The table below lists the calculated transverse speed of sound, Poisson's ratio and density of 7 crystals that contain oxygen, obtained with PET-MAD-S 1.6 in UPET.

```
crystal       structure  transverse speed of sound (km/s)  Poisson's ratio  density (g/cm³)
V2Cd2O7            C2/m                               2.5           0.3591              4.7
AlInCu2W4O16         C2                               2.6           0.3235              7.9
Cu2PdO4          I4_1/a                               2.8           0.3336              6.8
LiTaO3              R3c                               3.4           0.2156              7.5
HfWO4            P4/mmm                               3.6           0.2749             11.4
SrCaO2           P4/nmm                               3.9           0.2150              4.2
CrW2O9             Cmmm                               4.5           0.2311              5.5
```

Reading down the column, HfWO4 has the highest density, 11.4 g/cm³, and SrCaO2 the lowest, 4.2 g/cm³. No clear connection between density and Poisson's ratio can be read from these values. The 3 crystals that contain tungsten have a mean density of 8.3 g/cm³. The others average 5.8 g/cm³.